## Density of states near the Fermi level and work function across films with (0001) faces

We calculated density of states near the Fermi level and work function for 18 films with (0001) faces with PBEsol, using GPAW. The table gives the results.

```
crystal          crystal structure                     film  DOS within 0.2 eV of the Fermi level (states/eV per atom)  work function (eV)
Ni3S2(0001)                    R32                    7.0 Å                                                        1.1                 5.3
RhRu(0001)                       –   9 Å, Rh at the surface                                                        1.2                 5.2
Rh3W(0001)                P6_3/mmc                    4.3 Å                                                        1.3                 5.2
SnSb3(0001)                      –  15 Å, Sn at the surface                                                        0.7                 4.6
FeRh(0001)                       –   9 Å, Fe at the surface                                                        1.6                 4.6
InAu3O2(0001)                 R-3m                   13.5 Å                                                        0.0                 4.6
InC(0001)                 P6_3/mmc                    5.0 Å                                                        0.7                 4.5
SnBi(0001)                       –   8 Å, Sn at the surface                                                        0.7                 4.3
In3Ni2(0001)                 P-3m1                   15.9 Å                                                        0.4                 4.3
Mg9Zn6Sn5(0001)                  –  13 Å, Zn at the surface                                                        0.4                 4.3
TaAlSi(0001)                     –   9 Å, Al at the surface                                                        0.5                 4.2
Zr3Hf(0001)               P6_3/mmc                    5.1 Å                                                        1.6                 4.2
TiW2(0001)               CdI2 type                   13.7 Å                                                        1.0                 4.1
NbSi2(0001)                      –   9 Å, Nb at the surface                                                        0.8                 4.1
Ti(0001)                    P6/mmm                   10.3 Å                                                        1.3                 3.7
Li5Sn2(0001)                  R-3m                   19.8 Å                                                        0.4                 3.5
Lu(0001)                       hcp                   16.1 Å                                                        2.1                 3.4
TiAl2Ni2(0001)                   –  10 Å, Ti at the surface                                                        0.6                 2.6
```

The density of states near the Fermi level varies without clear regard to the work function. Ni3S2(0001) has the largest work function in the table, 5.3 eV. The smallest work function, 2.6 eV, belongs to TiAl2Ni2(0001). Separating the 3 crystals that contain titanium gives a mean work function of 3.5 eV for them and 4.4 eV for the rest.